Comparing point defects in crystals that contain aluminium by maximum shift of a host atom, outward shift of the neighbours and maximum gap near the Fermi level

For 14 point defects in crystals that contain aluminium we calculated the maximum shift of a host atom, outward shift of the neighbours and maximum gap near the Fermi level with LDA in VASP, and the results are in the table below.

| crystal | crystal structure | defect | max. shift of a host atom (Å) | mean outward shift of neighbours (Å) | max. gap near the Fermi level (eV) |
|---|---|---|---|---|---|
| Al3GaO6 | R3 | Al-on-Ga antisite, cell of 40 atoms | 0.062 | -0.05 | 5.25 |
| AlGaB2N4 | P3m1 | Al-on-B antisite (4-fold site), cell of 32 atoms | 0.172 | 0.16 | 3.37 |
| ScAl5N6 | R3 | N vacancy (site 1 of 4), cell of 23 atoms | 0.090 | -0.03 | 2.75 |
| Al2GaInO6 | Cm | In-on-Al antisite (site 2 of 2), cell of 30 atoms | 0.317 | 0.18 | 2.64 |
| AlN | wurtzite | N-on-Al antisite, cell of 36 atoms | 0.209 | 0.02 | 1.65 |
| Al6As5P | P3m1 | P-on-As antisite (site 4 of 5), cell of 36 atoms | 0.065 | -0.06 | 1.27 |
| Al4AsP3 | Amm2 | P-on-As antisite, −1.2% biaxial strain in the (001) plane, cell of 32 atoms | 0.061 | -0.06 | 1.14 |
| Al3Sb2As | Imm2 | Al vacancy (next to 2 As and 2 Sb), cell of 29 atoms | 0.347 | -0.26 | 0.88 |
| Al4GaAs5 | Imm2 | As vacancy (next to 2 Al and 2 Ga), cell of 29 atoms | 0.312 | -0.27 | 0.53 |
| InAlSb2 | P-4m2 | In-on-Al antisite, cell of 32 atoms | 0.115 | 0.11 | 0.52 |
| AlBAs2 | R3m | As vacancy (next to 1 B), cell of 27 atoms | 0.473 | 0.17 | 0.51 |
| AlGaIn4N6 | P3m1 | Ga-on-In antisite (site 4 of 4), cell of 36 atoms | 0.190 | -0.16 | 0.42 |
| YScAlN3 | P3m1 | Al-on-Sc antisite, cell of 24 atoms | 0.098 | -0.06 | 0.37 |
| Sc2AlN3 | C2/m | N vacancy (next to 6 Sc), cell of 35 atoms | 0.065 | 0.06 | 0.22 |

In terms of outward shift of the neighbours, the As vacancy in Al4GaAs5 sits at the low end with -0.27 Å and the In-on-Al antisite in Al2GaInO6 at the high end with 0.18 Å. There is no clear pattern linking the outward shift of the neighbours to the maximum gap near the Fermi level in this table. With a maximum gap near the Fermi level of 0.53 eV for the As vacancy in Al4GaAs5 and 0.52 eV for the In-on-Al antisite in InAlSb2, the two are almost equal there, yet the outward shift of the neighbours is -0.27 Å against 0.11 Å.